The 17 crystals that contain arsenic in the table come with their shear modulus, volume per atom and density. These are GFN1-xTB results from tblite 0.8.0.

| crystal | shear modulus (GPa) | volume per atom (Å³) | density (g/cm³) |
|---|---|---|---|
| In4As3P (Cmm2) | 15.39 | 27.67 | 5.364 |
| In6SbAsP4 (C2) | 17.47 | 27.82 | 5.021 |
| AlGaInAs3 (Fdd2) | 20.58 | 23.51 | 5.136 |
| Ga2InAs3 (P6_3mc) | 24.69 | 24.51 | 5.410 |
| Ga3InAs4 (P3m1) | 25.28 | 24.36 | 5.315 |
| Al2Ga2SbAs2P (Aem2) | 26.73 | 23.49 | 4.383 |
| Ga2In3As2P3 (Imm2) | 27.27 | 24.76 | 4.873 |
| AlAs (wurtzite) | 27.43 | 21.69 | 3.901 |
| AlGa7As6P2 (Cm) | 28.53 | 23.33 | 4.567 |
| Al3Ga2InAs3P3 (Cm) | 28.62 | 22.57 | 4.003 |
| Ga3In3AsP5 (Cm) | 29.25 | 24.19 | 4.481 |
| Al2Ga2SbAsP2 (Cm) | 30.71 | 23.15 | 4.053 |
| Al2Ga2As3P (Amm2) | 30.92 | 22.46 | 4.150 |
| Ga4BAs5 (R3m) | 31.83 | 22.13 | 4.984 |
| Al2AsP (P3m1) | 32.97 | 21.45 | 3.094 |
| Ga8SbAsP6 (Cm) | 34.24 | 23.38 | 4.173 |
| Al4AsP3 (Pm-3m) | 41.46 | 16.95 | 3.376 |

The shear modulus ranges from 15.39 GPa for In4As3P to 41.46 GPa for Al4AsP3. Where the shear modulus is higher, the volume per atom is usually smaller.

Ga8SbAsP6 and AlAs go against this tendency. Ga8SbAsP6 has the higher shear modulus (34.24 GPa against 27.43 GPa), but its volume per atom is larger (23.38 Å³ against 21.69 Å³). Likewise, Ga2In3As2P3 and AlGaInAs3 do not follow the tendency. The shear modulus is higher for Ga2In3As2P3 (27.27 GPa) than for AlGaInAs3 (20.58 GPa). The volume per atom of Ga2In3As2P3 is nonetheless larger (24.76 Å³ vs. 23.51 Å³). 8 crystals in the table contain indium. Their mean shear modulus is 23.57 GPa, compared with 31.65 GPa for the remaining ones.